Crystals of space group Cmc2_1 compared by Debye temperature, bulk modulus, density and longitudinal speed of sound

This memo covers 8 crystals of space group Cmc2_1. Their Debye temperature, bulk modulus, density and longitudinal speed of sound come from GFN1-xTB calculations run in tblite and are given in the table that follows.

```
crystal   elastic Debye temperature (K)  bulk modulus (GPa)  density (g/cm³)  longitudinal speed of sound (km/s)
In3AsP2                           230.7                62.8              4.9                                4.30
SiGe3Sn2                          258.2                70.6              5.1                                4.56
Si2Ge3Sn                          314.9                75.6              4.5                                5.20
Si5Sn                             363.9                72.2              2.9                                6.21
Al3As2P                           366.7                68.0              3.4                                5.72
B3AsP2                            845.3               159.1              3.8                                9.45
B3As2N                            870.0               205.6              5.2                                9.16
B3PN2                            1416.1               275.8              3.3                               13.48
```

The highest bulk modulus in the table belongs to B3PN2, and the lowest bulk modulus belongs to In3AsP2. In most rows, a higher longitudinal speed of sound is paired with a higher bulk modulus. Treat this as a tendency, not a rule. Si5Sn and Si2Ge3Sn go against this tendency. The longitudinal speed of sound of Si5Sn (6.21 km/s) is higher than that of Si2Ge3Sn (5.20 km/s), yet its bulk modulus (72.2 GPa) is lower than the bulk modulus of Si2Ge3Sn (75.6 GPa). Group the rows into the 3 crystals that contain boron and the rest. The first group has a mean bulk modulus of 213.5 GPa, the second a mean of 69.8 GPa.